Crystals of space group P3m1, calculated Young's modulus, elastic constant C44 and maximum zone-centre phonon frequency without LO shift

This table holds calculated Young's modulus, elastic constant C44 and maximum zone-centre phonon frequency without LO shift for 13 crystals of space group P3m1. The method is PET-OMAD-S+D3(BJ), and the program is UPET 0.3.1.

| crystal | Young's modulus (GPa) | C44 (GPa) | max. phonon at Γ, no LO shift (cm⁻¹) |
|---|---|---|---|
| AlGaInN3 | 207.69 | 65.78 | 796.6 |
| Si5PbC6 | 333.53 | 106.42 | 915.5 |
| Al2AsP | 98.23 | 31.07 | 424.6 |
| CdZnS2 | 60.68 | 18.68 | 337.0 |
| W4TeS7 | 129.10 | 27.57 | 431.8 |
| Ga5In3N8 | 188.08 | 57.10 | 701.1 |
| In2AsP | 70.95 | 23.37 | 310.2 |
| GaInAsN | 81.34 | 23.75 | 613.6 |
| Ga2AsP | 104.09 | 33.31 | 352.6 |
| Sc2AlInN4 | 114.67 | 50.11 | 724.7 |
| Mg3Te2S | 32.30 | 9.48 | 365.3 |
| ZnHgS2 | 57.42 | 18.78 | 340.3 |
| MgBeHgS3 | 55.28 | 17.74 | 613.9 |

Young's modulus ranges from 32.30 GPa for Mg3Te2S to 333.53 GPa for Si5PbC6. A higher Young's modulus tends to go with a higher elastic constant C44. Compare W4TeS7 with Ga2AsP. With 129.10 GPa, W4TeS7 has the higher Young's modulus (against 104.09 GPa), yet its elastic constant C44 of 27.57 GPa is lower than the 33.31 GPa of Ga2AsP. In the series Al2AsP 98.23 GPa, Ga2AsP 104.09 GPa, In2AsP 70.95 GPa, one element moves down its group, but the Young's modulus neither rises nor falls all the way. The 5 entries that contain sulfur average 66.96 GPa in Young's modulus, against 149.82 GPa for all other entries.